### Computed Debye temperature, bulk modulus, longitudinal speed of sound and density of crystals of four elements

Below are 8 crystals of four elements. Their Debye temperature, bulk modulus, longitudinal speed of sound and density come from CHGNet 0.3.0 calculations carried out in the chgnet package.

\begin{tabular}{lrrrrr}
\hline
crystal & structure & elastic Debye temperature (K) & bulk modulus (GPa) & longitudinal speed of sound (km/s) & density (g/cm³) \\
\hline
Mn2InBiO6 & R3 & 305.5 & 96.2 & 4.449 & 6.981 \\
Li2NbSbO6 & R-3 & 564.2 & 128.8 & 6.733 & 4.908 \\
Hf2TiMoO8 & P2 & 315.8 & 143.9 & 5.362 & 6.499 \\
InNi2AsO6 & R3 & 425.5 & 132.6 & 5.639 & 6.235 \\
Ti2NbVO8 & Immm & 541.1 & 187.0 & 7.636 & 4.566 \\
CdCo4HgO8 & F-43m & 234.0 & 75.8 & 3.686 & 7.289 \\
LiTiWO5 & Amm2 & 325.6 & 80.8 & 4.632 & 5.462 \\
InNi2PO6 & R3 & 458.4 & 177.3 & 6.433 & 5.948 \\
\hline
\end{tabular}

A higher Debye temperature tends to go with a lower density in this table. The tendency does not hold for Li2NbSbO6 and Ti2NbVO8. Although Li2NbSbO6 has the higher Debye temperature, 564.2 K compared with 541.1 K, its density of 4.908 g/cm³ is higher than the 4.566 g/cm³ of Ti2NbVO8.